The table below lists the density and maximum zone-centre phonon frequency without LO shift of 9 crystals that contain barium, all of which I calculated with MACE-MPA-0 in MACE.

| crystal | structure | density (g/cm³) | max. phonon at Γ, no LO shift (cm⁻¹) |
|---|---|---|---|
| Ba2O3 | I4_1md | 5.481 | 833 |
| Ba4SrZr5O15 | Cmmm | 5.790 | 753 |
| Ba3ZrHf2O9 | Cmmm | 7.385 | 741 |
| BaSrHfPbO6 | Pmm2 | 7.667 | 702 |
| BaSn2PbO6 | Pm | 7.772 | 682 |
| Ba2In2HgO6 | R-3m | 6.014 | 608 |
| BaGeO3 | cubic perovskite | 6.805 | 398 |
| Ba3Ca2Bi3 | P-4m2 | 5.551 | 142 |
| Ba3La2Bi3 | P-4m2 | 6.349 | 98 |

In this table the maximum zone-centre phonon frequency without LO shift and the density show no clear relation. No crystal here exceeds the density of BaSn2PbO6, which is 7.772 g/cm³, and none falls below that of Ba2O3, which is 5.481 g/cm³. The maximum zone-centre phonon frequency without LO shift hardly differs between Ba4SrZr5O15 (753 cm⁻¹) and Ba3ZrHf2O9 (741 cm⁻¹), yet the density does: 5.790 g/cm³ against 7.385 g/cm³.